The table below lists the volume per atom, elastic constant C33, Poisson's ratio and elastic constant C11 of 10 crystals of space group P-6m2, as calculated with SevenNet-0 in SevenNet 0.13.0.

\begin{tabular}{lrrrr}
\hline
crystal & volume per atom (Å³) & C33 (GPa) & Poisson's ratio & C11 (GPa) \\
\hline
Cu7Ir & 13.52 & 257.22 & 0.3967 & 185.98 \\
HfTiN2 & 10.71 & 549.69 & 0.3115 & 417.13 \\
LuSc2AlO6 & 12.13 & 275.98 & 0.3207 & 247.50 \\
TaCdSe2 & 23.86 & 100.09 & 0.3221 & 96.37 \\
YSc2AlO6 & 12.55 & 247.39 & 0.3448 & 219.21 \\
Cu5Pt3 & 14.17 & 278.68 & 0.4201 & 211.60 \\
YFeNi3Pt & 14.89 & 270.41 & 0.3484 & 210.26 \\
Al5CuIr & 15.14 & 201.72 & 0.3837 & 153.49 \\
ZrHfN2 & 11.99 & 481.87 & 0.3198 & 382.14 \\
CoCu7 & 12.81 & 231.22 & 0.3873 & 178.22 \\
\hline
\end{tabular}

TaCdSe2 shows the largest volume per atom in the table (23.86 Å³), while the smallest belongs to HfTiN2 (10.71 Å³). A tendency can be seen in the table: a higher elastic constant C11 mostly comes with a smaller volume per atom. Compare Cu5Pt3 with CoCu7. The elastic constant C11 is higher for Cu5Pt3 (211.60 GPa, against 178.22 GPa), while the volume per atom of Cu5Pt3 is larger (14.17 Å³, against 12.81 Å³).

These calculations do not determine whether every crystal listed can be made. Several exist only on paper.